Calculations with r2SCAN in VASP gave the band gap, maximum zone-centre phonon frequency without LO shift and minimum optical phonon frequency of 8 crystals of three elements, which are listed in the table.

```json
[
  {"crystal": "Ba2AuAs", "structure": "Heusler", "band gap (eV)": 0.829, "max. phonon at Γ, no LO shift (cm⁻¹)": 102.62, "min. optical phonon at Γ (cm⁻¹)": 56.88},
  {"crystal": "Cs2BrCl", "structure": "P4/mmm", "band gap (eV)": 5.352, "max. phonon at Γ, no LO shift (cm⁻¹)": 125.89, "min. optical phonon at Γ (cm⁻¹)": 42.24},
  {"crystal": "TiCo2Ir", "structure": "P4/mmm", "band gap (eV)": 0.000, "max. phonon at Γ, no LO shift (cm⁻¹)": 267.17, "min. optical phonon at Γ (cm⁻¹)": 167.26},
  {"crystal": "K2PdAs2", "structure": "Cmcm", "band gap (eV)": 0.915, "max. phonon at Γ, no LO shift (cm⁻¹)": 287.38, "min. optical phonon at Γ (cm⁻¹)": 44.43},
  {"crystal": "K2PdCl4", "structure": "P4/mmm", "band gap (eV)": 1.680, "max. phonon at Γ, no LO shift (cm⁻¹)": 323.04, "min. optical phonon at Γ (cm⁻¹)": 88.79},
  {"crystal": "Sr3Si2Sb4", "structure": "C2/c", "band gap (eV)": 0.757, "max. phonon at Γ, no LO shift (cm⁻¹)": 433.71, "min. optical phonon at Γ (cm⁻¹)": 38.38},
  {"crystal": "Hf2TiC3", "structure": "I4/mmm", "band gap (eV)": 0.000, "max. phonon at Γ, no LO shift (cm⁻¹)": 710.89, "min. optical phonon at Γ (cm⁻¹)": 136.73},
  {"crystal": "CdSiN2", "structure": "R-3m", "band gap (eV)": 0.000, "max. phonon at Γ, no LO shift (cm⁻¹)": 1245.63, "min. optical phonon at Γ (cm⁻¹)": 129.23}
]
```

In most pairs of crystals, the one with the higher minimum optical phonon frequency had the smaller band gap. An example that did not follow was K2PdCl4 against Sr3Si2Sb4. The minimum optical phonon frequency was 88.79 cm⁻¹ for K2PdCl4 and 38.38 cm⁻¹ for Sr3Si2Sb4, yet the band gap of K2PdCl4 (1.680 eV) was larger than that of Sr3Si2Sb4 (0.757 eV).